Bulk modulus, volume per atom and transverse speed of sound of crystals that contain cadmium

Here 9 crystals that contain cadmium appear with their bulk modulus, volume per atom and transverse speed of sound, each computed with Stillinger-Weber using LAMMPS 22 Jul 2025.

```
crystal     structure  bulk modulus (GPa)  volume per atom (Å³)  transverse speed of sound (km/s)
Zn5CdHg2S8         Pm                  85                21.679                              2.42
Zn3CdSeS3          Pm                  77                21.854                              2.73
Cd6SeS5          P31m                  60                25.289                              2.82
ZnCd3Se3S         R3m                  59                25.660                              2.48
Cd6TeSe3S2         Pm                  54                27.659                              2.38
Cd2HgTeSeS         C2                  50                28.631                              1.93
Zn2CdTe3         P3m1                  50                30.128                              1.89
Cd6Te4SeS          P3                  47                31.220                              2.03
Cd2Hg2Te3S         Pm                  48                31.350                              1.64
```

The volume per atom ranges from 21.679 Å³ for Zn5CdHg2S8 to 31.350 Å³ for Cd2Hg2Te3S. The table shows a tendency for the bulk modulus to decrease as the volume per atom increases. Cd2Hg2Te3S breaks the pattern relative to Cd6Te4SeS. Its volume per atom is larger (31.350 Å³ against 31.220 Å³), and still its bulk modulus is higher (48 GPa against 47 GPa). We split the table: the 5 crystals that contain tellurium average 29.798 Å³ in volume per atom, the others 23.620 Å³.